For 6 crystals that contain niobium I calculated the effective hole mass and volume per atom with PBE in Quantum ESPRESSO. The results are in the table that follows.

```json
[
  {"crystal": "TaNbH2O6", "structure": "R-3", "hole mass (mₑ)": 0.777, "volume per atom (Å³)": 9.1},
  {"crystal": "Li2NbAsO6", "structure": "R-3", "hole mass (mₑ)": 2.267, "volume per atom (Å³)": 9.9},
  {"crystal": "ScNbO4", "structure": "P-4m2", "hole mass (mₑ)": 1.431, "volume per atom (Å³)": 10.8},
  {"crystal": "MgNb2SnO8", "structure": "Amm2", "hole mass (mₑ)": 1.556, "volume per atom (Å³)": 14.2},
  {"crystal": "TaNbAg2O6", "structure": "R3", "hole mass (mₑ)": 1.837, "volume per atom (Å³)": 12.5},
  {"crystal": "NbAlPb2O6", "structure": "P4/mmm", "hole mass (mₑ)": 0.486, "volume per atom (Å³)": 12.6}
]
```

Knowing the effective hole mass of a crystal in this set tells me little about its volume per atom. Of all entries, MgNb2SnO8 shows the largest volume per atom (14.2 Å³), while TaNbH2O6 shows the smallest volume per atom (9.1 Å³).

These results say nothing about whether each crystal can be made. Some of the listed ones exist only on paper.